**Computed minimum direct gaps for a set of crystals with the zinc-blende structure**

The table lists the minimum direct gaps of 10 crystals with the zinc-blende structure, calculated with RPBE in GPAW. Relaxation of the structures was done separately, with PBEsol, before the present calculations. The column of mean atomic mass derives from composition alone.

```
crystal  mean atomic mass (u)  minimum direct gap (eV)
CdS                      72.2                      1.3
ZnTe                     96.5                      1.5
InP                      72.9                      0.8
GaP                      50.3                      2.1
BeS                      20.5                      6.0
BeSe                     44.0                      4.5
GaAs                     72.3                      0.7
SiC                      20.0                      4.6
MgS                      28.2                      3.6
BeTe                     68.3                      3.9
```

At the two ends of the range in minimum direct gap stand BeS, with 6.0 eV, and GaAs, with 0.7 eV. A larger minimum direct gap generally goes with a lower mean atomic mass. An exception is ZnTe. With a larger minimum direct gap than GaAs (1.5 eV and 0.7 eV), it has the higher mean atomic mass (96.5 u and 72.3 u). Crystals that contain beryllium, 3 in number, show a mean minimum direct gap of 4.8 eV, while the others show 2.1 eV. Replacing one element by the next member of its group lowers the minimum direct gap at each step: BeS 6.0 eV, BeSe 4.5 eV, BeTe 3.9 eV.